Here are 6 crystals that contain titanium with their maximum zone-centre phonon frequency without LO shift, mean nearest-neighbour distance, Fermi velocity and minimum optical phonon frequency. Every value comes from a HISS calculation run in the unnamed code.

| crystal | structure | max. phonon at Γ, no LO shift (cm⁻¹) | mean nearest-neighbour distance (Å) | mean Fermi velocity (×10⁵ m/s) | min. optical phonon at Γ (cm⁻¹) |
|---|---|---|---|---|---|
| TiS | NiAs type | 355.8 | 2.450 | 3.28 | 266.60 |
| TiCu | P4/nmm | 330.9 | 2.585 | 4.90 | 190.27 |
| TiSi | NiAs type | 451.0 | 2.639 | 7.23 | 178.07 |
| TiGe | NiAs type | 325.8 | 2.604 | 5.00 | 168.06 |
| TiSn | NiAs type | 280.3 | 2.798 | 5.54 | 126.80 |
| TiAlPt2 | P4/mmm | 380.2 | 2.654 | 6.12 | 82.90 |

Here minimum optical phonon frequency and mean nearest-neighbour distance pull in opposite directions. Where the minimum optical phonon frequency is higher, the mean nearest-neighbour distance is usually smaller. Not every crystal fits. TiSi has a minimum optical phonon frequency of 178.07 cm⁻¹ and TiGe one of 168.06 cm⁻¹, so the minimum optical phonon frequency of TiSi is higher. Yet the mean nearest-neighbour distance of TiSi is larger: 2.639 Å against 2.604 Å.